**Crystals of two elements: shear modulus, maximum zone-centre phonon frequency without LO shift, elastic constant C12 and Poisson's ratio**

Recorded below are the shear modulus, maximum zone-centre phonon frequency without LO shift, elastic constant C12 and Poisson's ratio of 15 crystals of two elements. Every value was calculated with CHGNet 0.3.0 using the chgnet package.

```
crystal               shear modulus (GPa)  max. phonon at Γ, no LO shift (cm⁻¹)  C12 (GPa)  Poisson's ratio
InAs (zinc blende)                   8.89                                 125.0      30.96            0.383
TiO2 (rutile)                       91.07                                 796.8     160.63            0.300
AuPt (P4/mmm)                       26.55                                 119.2     184.82            0.439
Mg2Sn (antifluorite)                 4.13                                 166.6      35.57            0.448
TaC (rock salt)                     55.42                                 234.8     224.64            0.404
Mg2Ni (antifluorite)                16.29                                 234.0      31.18            0.350
HfCo2 (cubic Laves)                 33.60                                 152.1     145.50            0.407
TaAu (P4/mmm)                       22.38                                 117.6     162.13            0.441
YZn (CsCl type)                     10.21                                  99.9      48.48            0.411
MgAg3 (Cu3Au type)                  13.66                                 154.7      52.36            0.390
BAs (zinc blende)                   21.45                                 477.5      93.42            0.404
HfO2 (P4_2/mnm)                     84.44                                 758.7     188.72            0.327
AlPt3 (Cu3Au type)                  28.82                                 194.1     182.56            0.431
Gd2O3 (P-3m1)                       42.89                                 449.8     155.51            0.369
TiO2 (P4_2/mnm)                     90.81                                 797.4     160.61            0.300
```

Dividing the table by whether the crystals contain oxygen gives a mean Poisson's ratio of 0.324 for the 4 that do and 0.410 for those that do not. On the whole, the Poisson's ratio is lower where the maximum zone-centre phonon frequency without LO shift is higher. A departure from this is found for Mg2Sn and YZn. Although the maximum zone-centre phonon frequency without LO shift of Mg2Sn is higher (166.6 cm⁻¹ versus 99.9 cm⁻¹), its Poisson's ratio is higher (0.448 versus 0.411). Another exception is found for AlPt3 and InAs. The maximum zone-centre phonon frequency without LO shift of AlPt3 (194.1 cm⁻¹) is higher than that of InAs (125.0 cm⁻¹), whereas the Poisson's ratio of AlPt3, at 0.431, is higher than the 0.383 obtained for InAs.